This table contains 10 point defects in crystals that contain copper. Their substitution energy and density of states near the Fermi level were computed with PBEsol in VASP 6.6.1.

```
crystal	crystal structure	defect	substitution energy (eV)	DOS within 0.4 eV of the Fermi level (states/eV per atom)
Ca2CuBr2O2	–	S-doped, sheet, cell of 28 atoms	1.86	0.174
InCu3O2	R-3m	Ni-doped, cell of 24 atoms	0.05	0.213
Al2Cu	CdI2 type	Sn-doped, cell of 27 atoms	0.70	0.264
Al8CdCu3	Cmmm	Au-doped, cell of 24 atoms	-0.86	0.270
Al3Cu	C2/m	Sn-doped, cell of 36 atoms	0.63	0.343
Cu3AuSn4	P-3m1	Mn-doped, cell of 32 atoms	0.58	0.363
ZnCuS2	P3m1	Sb-doped, +2% biaxial strain in the (0001) plane, cell of 36 atoms	-0.59	0.379
Al4CuRu	R-3m	Cd-doped, cell of 24 atoms	0.91	0.403
Al2CuIr	P6_3mc	Co-doped, cell of 32 atoms	0.87	0.427
Cu2SeBr	R3m	Cl-doped, cell of 28 atoms	-0.12	0.513
```

In the present data, the density of states near the Fermi level and the substitution energy are not related in any evident way.